In the table below are the Poisson's ratio, formation energy, bulk modulus and Debye temperature of 9 crystals of three elements. These values were not taken from elsewhere but calculated by us with SevenNet-l3i5 in SevenNet 0.13.0.

\begin{tabular}{lrrrr}
\hline
crystal & Poisson's ratio & formation energy (eV/atom) & bulk modulus (GPa) & elastic Debye temperature (K) \\
\hline
Sc3AlN4 (C2/m) & 0.249 & -1.697 & 205.3 & 813.21 \\
Ti7NbN8 (C2/m) & 0.305 & -1.674 & 298.4 & 751.23 \\
YSc2N3 (P2/m) & 0.226 & -1.816 & 180.9 & 709.68 \\
HfCoSi2 (Pmma) & 0.316 & -0.455 & 149.1 & 375.37 \\
ScTaO4 (Pc) & 0.263 & -3.148 & 117.5 & 449.71 \\
W4Si7Ge (Imm2) & 0.305 & -0.299 & 217.5 & 432.22 \\
GeSnO3 (cubic perovskite) & 0.332 & -0.921 & 172.8 & 464.75 \\
CaGaO (P4/nmm) & 0.335 & -1.786 & 79.0 & 344.11 \\
CdSiSb2 (I-42d) & 0.359 & 0.064 & 41.5 & 169.54 \\
\hline
\end{tabular}

In most cases, the crystals whose Debye temperature is higher are those whose Poisson's ratio is lower. The comparison between GeSnO3 and W4Si7Ge runs the other way. Although the Debye temperature of GeSnO3 is higher, at 464.75 K against 432.22 K, its Poisson's ratio is higher, at 0.332 against 0.305.